Band gaps for a set of crystals that contain gallium

We calculated the band gaps of 9 crystals that contain gallium with AM05 in SIESTA, and the table summarizes the results. Structural relaxation was done beforehand with HSE06. Keep in mind that the mean atomic mass is taken from the formula and is not an outcome of the calculations.

```
crystal        structure  mean atomic mass (u)  band gap (eV)
GaInCd4Ag2Se8       Amm2                    93          0.388
GaAgTe2            I-42d                   108          0.400
GaCd2AgSe4         I-42m                    90          0.507
GaCdCuS3              Cc                    57          0.514
AlGaCu2Te4            Pc                    92          0.622
AlGaAg2Te4            Pc                   103          0.677
GaCuO2              R-3m                    41          0.924
Ga2TeSe2              P1                    85          1.186
GaBN2               P3m1                    27          3.635
```

Of all the crystals listed, GaBN2 has the largest band gap, at 3.635 eV. The smallest value belongs to GaInCd4Ag2Se8, at 0.388 eV. Crystals with a larger band gap mostly have a lower mean atomic mass, though this is a tendency and not a strict rule. Compare AlGaAg2Te4 with GaCd2AgSe4. Although AlGaAg2Te4 has the larger band gap (0.677 eV versus 0.507 eV), its mean atomic mass of 103 u is higher than the 90 u of GaCd2AgSe4. Band gaps calculated with AM05 are usually smaller than measured ones. Calculations of this kind do not tell us whether all of these crystals can actually be made, and some of them exist only on paper.